## Density and volume per atom for a set of crystals of the WC type

In VASP 6.6.1, we ran PBE calculations on 16 crystals of the WC type. The table holds the resulting density and volume per atom.

| crystal | density (g/cm³) | volume per atom (Å³) |
|---|---|---|
| PbS | 7.24 | 27.44 |
| CuPb | 10.04 | 22.39 |
| NbSb | 8.37 | 21.29 |
| ZnHg | 10.43 | 21.17 |
| BeTe | 5.53 | 20.51 |
| BeSb | 5.47 | 19.84 |
| KF | 2.43 | 19.84 |
| TaAs | 12.03 | 17.66 |
| CoSn | 8.84 | 16.68 |
| AuPd | 15.14 | 16.64 |
| AgPd | 10.83 | 16.43 |
| TiNi | 5.92 | 14.94 |
| HoO | 10.56 | 14.22 |
| CaO | 3.28 | 14.20 |
| CuSi | 5.74 | 13.26 |
| LiH | 0.80 | 8.29 |

The volume per atom ranges from 8.29 Å³ for LiH to 27.44 Å³ for PbS. For these crystals, knowing the volume per atom tells you little about the density. Density is the mean atomic mass divided by the volume per atom. With the mass in u and the volume in Å³, multiplying by 1.6605 gives the density in g/cm³. CoSn and AuPd have nearly the same volume per atom (16.68 Å³ and 16.64 Å³), but their density differs clearly: 8.84 g/cm³ against 15.14 g/cm³.

Keep in mind that PBE usually overestimates volumes a little, so the densities come out slightly low.